**Crystals of four elements: volume per atom, effective electron mass and band gap**

For 13 crystals of four elements, the volume per atom, effective electron mass and band gap were calculated with AM05, using SIESTA 5.4.2, and the results are collected in the following table. The mean atomic mass follows from the formula and is therefore not a calculated result.

```
crystal       structure  volume per atom (Å³)  electron mass (mₑ)  band gap (eV)  mean atomic mass (u)
TlBiTeSe           C2/m                32.218                0.10            0.3                 155.0
Mg2Zn5CdO8           Pm                12.401                0.18            0.9                  38.5
SiGeSn2O8          Pmmm                10.809                0.18            0.5                  38.8
LaY2ScO6             R3                14.040                0.91            4.3                  45.8
CsSnI2Cl           Pmmm                42.388                0.80            1.7                 108.2
ScGaCu2O4         P-3m1                11.872                0.46            1.0                  38.2
ZnCd3TeSe3         Amm2                28.128                0.07            0.7                  95.9
Na4SiGeO6            Cm                13.690                0.47            3.3                  24.1
NaAsTeSe           P3m1                34.403                0.26            0.6                  76.1
Cs3TlPb4Br12         Pm                38.174                0.61            2.8                 119.5
MgCd2HgSe4           Cm                28.803                0.08            0.7                  95.7
Li3AgH8N4           I-4                 8.584                0.50            1.8                  12.0
Mg4Al6SO12        I-43m                14.006                0.39            4.1                  21.0
```

On the whole, the crystals with the higher mean atomic mass are also those with the larger volume per atom. SiGeSn2O8 and Mg4Al6SO12 form an exception: with mean atomic mass values of 38.8 u and 21.0 u, the volume per atom of SiGeSn2O8 (10.809 Å³) is smaller than that of Mg4Al6SO12 (14.006 Å³). The volume per atom is largest for CsSnI2Cl, at 42.388 Å³, and smallest for Li3AgH8N4, at 8.584 Å³.

It is usual for AM05 to give band gaps that are smaller than those measured.